Calculated values: Poisson's ratio, formation energy and elastic constant C44 of crystals that contain palladium

In the following table, 8 crystals that contain palladium are compared by their Poisson's ratio, formation energy and elastic constant C44, as calculated with MACE-MPA-0 in MACE. As a quantity determined by the formula, the mean atomic mass is not among the calculated results.

| crystal | structure | Poisson's ratio | formation energy (eV/atom) | C44 (GPa) | mean atomic mass (u) |
|---|---|---|---|---|---|
| FeCoNi5Pd | P4/mmm | 0.2915 | -0.01 | 131.15 | 64.3 |
| FeNiPd2 | P4/mmm | 0.3013 | -0.07 | 108.42 | 81.8 |
| CuPd | CsCl type | 0.3596 | -0.13 | 95.64 | 85.0 |
| Fe4Pd | R-3m | 0.3269 | 0.06 | 56.60 | 66.0 |
| TiCdPd2 | P4/mmm | 0.3600 | -0.52 | 54.12 | 93.3 |
| AgPd2Sn | Heusler | 0.4166 | -0.38 | 46.76 | 109.9 |
| ScPdSn | half-Heusler | 0.3399 | -0.84 | 33.17 | 90.0 |
| Zn2PdPtO4 | R-3m | 0.3427 | -0.90 | 30.44 | 62.0 |

A higher formation energy tends to go with a higher elastic constant C44, although the relation is not strict. Against this tendency, the elastic constant C44 of Fe4Pd is lower than that of FeNiPd2, 56.60 GPa as opposed to 108.42 GPa, even though Fe4Pd has the higher formation energy of the two (0.06 eV/atom as opposed to -0.07 eV/atom). A mean elastic constant C44 of 98.72 GPa is found for the 3 crystals that contain iron, against 52.03 GPa for all others in the table. The highest elastic constant C44 belongs to FeCoNi5Pd (131.15 GPa), the lowest to Zn2PdPtO4 (30.44 GPa).